**Computed values for crystals that contain lead: volume per atom, elastic constant C33 and elastic constant C12**

The volume per atom, elastic constant C33 and elastic constant C12 of 8 crystals that contain lead are shown below. They were computed with CP2K at the PBE+D3 level.

| crystal | volume per atom (Å³) | C33 (GPa) | C12 (GPa) |
|---|---|---|---|
| GePbCS (P3m1) | 20.829 | 32.0 | 43.79 |
| Li4PbSe2I2 (P4/mmm) | 27.385 | 35.9 | 21.80 |
| Ag2PbAsI (P3m1) | 27.921 | 45.7 | 31.11 |
| Al2GePbI2 (P3m1) | 29.208 | 35.7 | 32.83 |
| SnPbCl6 (R3) | 30.132 | 18.4 | 13.56 |
| HgPbSe2 (R3m) | 32.316 | 27.8 | 27.70 |
| SnPbBr6 (R3) | 34.706 | 21.2 | 12.32 |
| SiPb3 (P3m1) | 36.765 | 53.4 | 20.18 |

The smallest volume per atom is found for GePbCS, with 20.829 Å³. The largest is found for SiPb3, with 36.765 Å³. Crystals with a larger volume per atom mostly have a lower elastic constant C12. The tendency does not hold for Al2GePbI2 and Li4PbSe2I2. The volume per atom of Al2GePbI2 is larger: 29.208 Å³ against 27.385 Å³. But its elastic constant C12 is higher: 32.83 GPa against 21.80 GPa.